Crystals that contain oxygen compared by densities of states near the Fermi level

This table covers 13 crystals that contain oxygen. Their densities of states near the Fermi level were calculated in Quantum ESPRESSO at the rev-vdW-DF2 level. The mean atomic mass is not a calculated result but follows from the formula.

| crystal | structure | mean atomic mass (u) | DOS within 0.2 eV of the Fermi level (states/eV per atom) |
|---|---|---|---|
| TlAuO2 | P4mm | 108.3 | 0.72 |
| Ga2CdSiO6 | P-6m2 | 37.6 | 0.07 |
| ZnGa2GeO6 | P-6m2 | 37.3 | 0.07 |
| Ga4O | P-43m | 59.0 | 0.65 |
| CdCu2PbO4 | P4mm | 63.8 | 0.28 |
| CdSiO2 | P-6m2 | 43.1 | 0.06 |
| Ni2SI2O | Pmm2 | 69.9 | 0.55 |
| Te3CO | Cm | 82.2 | 0.32 |
| AuGe2SbO5 | P3m1 | 60.4 | 0.35 |
| MgCdCu2O4 | P4mm | 41.0 | 0.26 |
| Ca2CuCl2O2 | I4/mmm | 35.2 | 0.12 |
| WTeO | P-6m2 | 109.1 | 0.27 |
| AuO2 | Fmmm | 76.3 | 0.79 |

In this set, the density of states near the Fermi level is highest for AuO2 (0.79 states/eV per atom) and lowest for CdSiO2 (0.06 states/eV per atom). On the whole, entries whose mean atomic mass is higher also show a higher density of states near the Fermi level. Despite a mean atomic mass of 109.1 u, higher than the 59.0 u of Ga4O, WTeO has a density of states near the Fermi level of 0.27 states/eV per atom, which is lower than the 0.65 states/eV per atom of Ga4O. TlAuO2 and WTeO have nearly the same mean atomic mass (108.3 u and 109.1 u) but clearly different densities of states near the Fermi level (0.72 states/eV per atom and 0.27 states/eV per atom).

Whether every one of these crystals can actually be made is not settled by such calculations. Some of them exist only on paper.